Comparing mean nearest-neighbour distance, ionisation energy and band gap across films that contain chlorine

This table covers 11 films that contain chlorine. For each one it gives the mean nearest-neighbour distance, ionisation energy and band gap. We calculated these with PBEsol, using GPAW 26.7.0.

| crystal | crystal structure | film | mean nearest-neighbour distance (Å) | ionisation energy (eV) | band gap (eV) |
|---|---|---|---|---|---|
| NaLiCl2(110) | P4/mmm | 5.4 Å | 2.540 | 6.946 | 5.4 |
| CaCl2(010) | Pnnm | 9.6 Å | 2.672 | 7.812 | 5.3 |
| NaCl(001) | rock salt | 5.6 Å | 2.766 | 6.820 | 5.1 |
| K2Na3Cl5(001) | – | 14 Å, K at the surface | 2.802 | 5.571 | 4.8 |
| K5Br2Cl3(100) | Immm | 6.7 Å | 3.088 | 5.569 | 4.0 |
| Rb2SnCl6(111) | Fm-3m | 11.7 Å | 2.670 | 6.893 | 2.7 |
| AgBiSCl2(100) | Cmcm | 8.0 Å | 2.572 | 5.914 | 1.6 |
| CuAgBrCl(11-20) | P3m1 | 6.0 Å | 2.371 | 5.610 | 1.5 |
| Si3Cl(111) | – | 9 Å, H-capped, Cl at the surface | 2.212 | 5.675 | 0.8 |
| SiGe2Cl(001) | – | 10 Å, H-capped, Cl at the surface | 2.259 | 5.807 | 0.7 |
| GeSnPCl(11-20) | R3m | 5.9 Å | 2.476 | 4.843 | 0.3 |

In most cases, a larger band gap goes with a larger mean nearest-neighbour distance. There may be exceptions. An exception is NaLiCl2(110). Its band gap is larger than that of K5Br2Cl3(100), at 5.4 eV against 4.0 eV. Its mean nearest-neighbour distance is smaller, though, at 2.540 Å against 3.088 Å. The largest band gap belongs to NaLiCl2(110), with 5.4 eV. The smallest band gap belongs to GeSnPCl(11-20), with 0.3 eV.